## Calculated mean nearest-neighbour distance and surface energy of films that contain copper

Set out below are the mean nearest-neighbour distance and surface energy of 10 films that contain copper. Every value was calculated with Quantum ESPRESSO, using PBEsol.

```
crystal            crystal structure    film  mean nearest-neighbour distance (Å)  surface energy (J/m²)
InCuO2(10-10)                   R-3m   4.8 Å                                1.870                  1.447
CdCu2SnO4(010)                  C2/m   6.5 Å                                1.905                  0.835
Ca2CuO3(001)                    Immm  12.0 Å                                2.051                  0.859
Sr2CuO3(010)                    Immm   7.8 Å                                2.081                  1.006
InCuSe2(110)                   I-42d  10.2 Å                                2.411                  0.409
Cu9Au2Pt(0001)                 P-3m1  12.8 Å                                2.575                  1.462
SrZnCuGe2(100)                 I-4m2   8.5 Å                                2.591                  1.029
LaCu2(11-20)                  P6/mmm   4.3 Å                                2.595                  1.335
In2Cu(010)                      C2/m   8.6 Å                                2.601                  0.629
La2CuAgSi2(11-20)              P-6m2   6.4 Å                                2.609                  1.358
```

Of the crystals in the table, Cu9Au2Pt(0001) has the highest surface energy, at 1.462 J/m², and InCuSe2(110) the lowest, at 0.409 J/m². As far as these crystals are concerned, the surface energy and the mean nearest-neighbour distance seem to vary independently. Although the surface energy of InCuO2(10-10), 1.447 J/m², is close to that of Cu9Au2Pt(0001), 1.462 J/m², their mean nearest-neighbour distances differ markedly, at 1.870 Å and 2.575 Å.